Table of crystals of two elements with their minimum optical phonon frequency, maximum zone-centre phonon frequency without LO shift, density of states near the Fermi level and mean nearest-neighbour distance

The following table collects calculated minimum optical phonon frequency, maximum zone-centre phonon frequency without LO shift, density of states near the Fermi level and mean nearest-neighbour distance for 7 crystals of two elements. We obtain them with revPBE in VASP.

```
crystal,structure,min. optical phonon at Γ (cm⁻¹),"max. phonon at Γ, no LO shift (cm⁻¹)",DOS within 0.2 eV of the Fermi level (states/eV per atom),mean nearest-neighbour distance (Å)
AlB2,P6/mmm,282,971.4,0.1,1.9627
MgB2,P6/mmm,329,680.6,0.2,2.0280
ZrB2,P6/mmm,444,761.5,0.1,2.0777
AlRh,WC type,222,348.3,0.7,2.5654
VIr,P4/mmm,163,232.3,1.1,2.6859
NbGe2,I4/mmm,150,209.8,0.3,2.7950
AlAg,WC type,119,238.6,0.3,2.8247
```

The minimum optical phonon frequency ranges from 119 cm⁻¹ for AlAg to 444 cm⁻¹ for ZrB2. The mean nearest-neighbour distance and the minimum optical phonon frequency tend to move in opposite directions: a larger mean nearest-neighbour distance usually comes with a lower minimum optical phonon frequency. The tendency does not hold for ZrB2 and AlB2. Although ZrB2 has a larger mean nearest-neighbour distance (2.0777 Å against 1.9627 Å), its minimum optical phonon frequency is higher than that of AlB2 (444 cm⁻¹ against 282 cm⁻¹). The mean minimum optical phonon frequency is 352 cm⁻¹ among the 3 crystals that contain boron, compared with 164 cm⁻¹ among the others.